Calculated volume per atom and density for crystals that contain oxygen

We consider 14 crystals that contain oxygen. Their volume per atom and density were computed in SIESTA at the WC level and are listed below.

| crystal | structure | volume per atom (Å³) | density (g/cm³) |
|---|---|---|---|
| TiO2 | P6_222 | 19.7 | 2.249 |
| Cs3TaO8 | I-42m | 18.0 | 5.428 |
| CdO | wurtzite | 16.3 | 6.544 |
| Ta3VO10 | Amm2 | 16.2 | 5.515 |
| AlAgO2 | Pna2_1 | 12.6 | 5.479 |
| ScZnInO4 | R3m | 12.6 | 5.429 |
| LiBiO3 | R-3c | 12.5 | 7.033 |
| MgSnO3 | R-3 | 11.6 | 5.450 |
| Mg2ZnSnO4 | Cmmm | 11.5 | 5.342 |
| FeWO4 | P2/c | 10.8 | 7.764 |
| MgTiO3 | R-3 | 10.3 | 3.863 |
| MgO2 | Pa-3 | 9.6 | 3.239 |
| GeO2 | fluorite | 9.4 | 6.180 |
| NbBO4 | I4_1/amd | 8.9 | 5.220 |

Here the density does not follow the volume per atom in any clear way. Recall that density is mean atomic mass divided by volume per atom. When these are given in u and Å³, multiplication by 1.6605 yields g/cm³. Of all entries, FeWO4 has the highest density (7.764 g/cm³). At the other end stands TiO2, with 2.249 g/cm³.